## Calculated ionisation energy, electron affinity and band gap for films that contain cadmium

For 17 films that contain cadmium I calculated the ionisation energy, electron affinity and band gap with PBEsol, using GPAW 26.7.0, and collected the results below. The crystal structures were relaxed with PBE beforehand.

```
crystal,crystal structure,film,ionisation energy (eV),electron affinity (eV),band gap (eV)
Zn2CdTe3(11-20),P3m1,4.5 Å,5.44,3.10,2.35
MgCd3Te2Se2(11-20),P3m1,4.5 Å,5.81,3.31,2.50
Cd2P3Cl(001),C2/c,3.8 Å,5.00,3.43,1.57
BaCd2Sb2(10-11),P-3m1,11.2 Å,3.89,3.45,0.44
Cd2AsBr(11-20),P3m1,4.5 Å,5.50,3.62,1.88
MgCdSe2(11-20),P3m1,4.3 Å,6.22,3.67,2.55
Be2Cd2TeS3(11-20),P3m1,7.8 Å,5.42,3.75,1.68
ZnCdHgSe3(11-20),P3m1,4.3 Å,5.68,3.83,1.85
Cd2Hg2SeS3(11-20),P3m1,4.3 Å,5.83,3.92,1.91
Cd4Te3Se(010),Cm,9.2 Å,5.54,4.04,1.50
ZnCdHgTe3(010),–,"9 Å, Te at the surface",5.13,4.04,1.09
ZnCdTeSe(11-20),P3m1,8.7 Å,5.52,4.06,1.46
CdTe(11-20),wurtzite,11.7 Å,5.41,4.06,1.35
MgCd2Te2Se(11-20),P3m1,9.1 Å,5.64,4.13,1.51
CdSiAs2(110),I-42d,4.2 Å,5.41,4.40,1.01
CdSO4(100),Pmn2_1,9.9 Å,7.46,4.96,2.50
CdF2(111),fluorite,15.9 Å,8.22,5.39,2.83
```

The largest band gap belongs to CdF2(111) (2.83 eV), the smallest to BaCd2Sb2(10-11) (0.44 eV). Ionisation energy and band gap tend to move together here. The crystals with a higher ionisation energy mostly show a larger band gap.

Compare MgCd2Te2Se(11-20) and Zn2CdTe3(11-20): MgCd2Te2Se(11-20) has an ionisation energy of 5.64 eV and Zn2CdTe3(11-20) one of 5.44 eV, so MgCd2Te2Se(11-20) has the higher ionisation energy. Its band gap is smaller, though: 1.51 eV for MgCd2Te2Se(11-20), 2.35 eV for Zn2CdTe3(11-20). With ionisation energy values of 5.44 eV and 5.41 eV, Zn2CdTe3(11-20) and CdSiAs2(110) are almost level. Their band gap is not, at 2.35 eV for Zn2CdTe3(11-20) and 1.01 eV for CdSiAs2(110).